# A table of band gap and effective hole mass for crystals of space group R3m

In this section we turn to 6 crystals of space group R3m, whose band gap and effective hole mass were calculated with LDA using PySCF and are set out in the table below. All structures had first been relaxed with PBE+D3(BJ), and the present calculations were carried out on these relaxed structures. The mean atomic mass is listed alongside the calculated values, although it follows simply from the composition given by the formula.

| crystal | mean atomic mass (u) | band gap (eV) | hole mass (mₑ) |
|---|---|---|---|
| Sb2TeSeS | 96 | 0.331 | 0.2 |
| BiSbTe2S | 124 | 0.467 | 0.2 |
| ZnPbSe2 | 108 | 0.494 | 0.3 |
| MoTeSe | 101 | 0.527 | 0.9 |
| HgPbTeSe | 154 | 0.543 | 0.5 |
| CdPbTeSe | 132 | 0.718 | 0.7 |

Comparing the band gap with the effective hole mass, one finds that the two mostly rise together, a larger band gap going with a larger effective hole mass in most of the table. The tendency does not hold everywhere. Compared with MoTeSe, HgPbTeSe has the larger band gap (0.543 eV against 0.527 eV) but an effective hole mass that is smaller, 0.5 mₑ against 0.9 mₑ.